**Density of states near the Fermi level and surface energy for a set of films with (100) faces that contain germanium**

This table contains 18 films with (100) faces that contain germanium and their density of states near the Fermi level and surface energy, each calculated with r2SCAN in GPAW.

| crystal | crystal structure | film | DOS within 0.2 eV of the Fermi level (states/eV per atom) | surface energy (J/m²) |
|---|---|---|---|---|
| Ti2Ag2SiGe(100) | Pmn2_1 | 3.8 Å | 0.749 | 1.37 |
| TiCoSiGe(100) | Pmn2_1 | 5.7 Å | 0.691 | 1.49 |
| LaPd2Ge2(100) | I4/mmm | 4.3 Å | 0.685 | 1.22 |
| NiPdGe2(100) | Pmn2_1 | 3.5 Å | 0.626 | 1.15 |
| Ti2SiGe(100) | Pmn2_1 | 7.3 Å | 0.604 | 1.75 |
| WSiGe(100) | I4mm | 9.8 Å | 0.546 | 2.46 |
| NbWSi2Ge2(100) | C2/m | 12.2 Å | 0.497 | 1.74 |
| TiTaSi2Ge2(100) | C2 | 6.4 Å | 0.489 | 1.81 |
| TiNiSiGe(100) | Pmn2_1 | 7.7 Å | 0.473 | 1.23 |
| ZrTiSi3Ge(100) | C2 | 8.7 Å | 0.447 | 1.51 |
| NiRuSiGe(100) | P2_1 | 13.9 Å | 0.424 | 2.04 |
| PtIrSiGe(100) | Pmn2_1 | 5.4 Å | 0.412 | 1.76 |
| PdPtSiGe(100) | Pmn2_1 | 7.2 Å | 0.371 | 1.39 |
| PdRuSiGe(100) | P2_1 | 9.6 Å | 0.351 | 1.37 |
| Cu3Ge(100) | Pmmn | 10.4 Å | 0.337 | 1.07 |
| PtGe(100) | Pnma | 11.5 Å | 0.319 | 1.43 |
| Si3GeC2(100) | I-4m2 | 8.1 Å | 0.181 | 1.34 |
| Pt2SiGe(100) | Pmma | 9.8 Å | 0.156 | 0.63 |

- The density of states near the Fermi level ranges from 0.156 states/eV per atom for Pt2SiGe(100) to 0.749 states/eV per atom for Ti2Ag2SiGe(100).
- The surface energy and the density of states near the Fermi level show no clear relation in this table.
- Crystals that contain platinum, 4 in number, average a density of states near the Fermi level of 0.315 states/eV per atom. The rest average 0.507 states/eV per atom.